The table below covers 10 crystals that contain magnesium. For each one it gives the elastic constant C11, Poisson's ratio and elastic constant C12 as I computed them with LDA in SIESTA 5.4.2.

```
crystal      structure  C11 (GPa)  Poisson's ratio  C12 (GPa)
Mg2CdBi2         P-3m1         56            0.424         49
MgZnAsI           P3m1         62            0.417         48
Mg2Cu     antifluorite         83            0.404         30
MgAu3       Cu3Au type        167            0.395        133
MgS           wurtzite         86            0.370         53
MgZnSe2          P-6m2         89            0.365         70
MgGaNi2        Heusler        177            0.349        144
Mg3P        Cu3Au type         71            0.346         47
MgAu         CsCl type        136            0.331         99
MgI2         CdI2 type         53            0.256         15
```

The elastic constant C12 and the elastic constant C11 follow each other fairly well: a higher elastic constant C12 mostly means a higher elastic constant C11, with some exceptions. One case that doesn't fit is Mg2CdBi2 compared with Mg2Cu. The elastic constant C12 of Mg2CdBi2 is 49 GPa and that of Mg2Cu is 30 GPa, but the elastic constant C11 of Mg2CdBi2 (56 GPa) is lower than the 83 GPa of Mg2Cu. Of all the entries, MgGaNi2 comes out with the highest elastic constant C11 (177 GPa), while the lowest elastic constant C11 belongs to MgI2 (53 GPa).